**Crystals of space group P-3m1: minimum direct gap and formation energy**

The table lists minimum direct gap and formation energy for 10 crystals of space group P-3m1. All values were calculated with PBE+D3(BJ) in VASP 6.6.1.

```
crystal	minimum direct gap (eV)	formation energy (eV/atom)
CaLi2ZrO4	0.38	-2.6116
Zn2In2S5	0.36	-0.6137
ZrHf2Se6	1.00	-1.3389
ZrSeS	1.13	-1.4963
WMoS4	1.53	-0.9773
CdCl2	3.55	-1.1847
ZrSnO4	2.30	-2.3998
Mo2TeSe3	0.88	-0.5569
CdI2	2.29	-0.8611
Ga2SeS	1.20	-0.6289
```

- Mo2TeSe3 has the highest formation energy in the table, −0.5569 eV/atom. CaLi2ZrO4 has the lowest, −2.6116 eV/atom.
- Across these crystals, minimum direct gap does not follow formation energy in any clear way.
- Mean formation energy: −1.9617 eV/atom for the 4 crystals that contain zirconium, −0.8038 eV/atom for the others.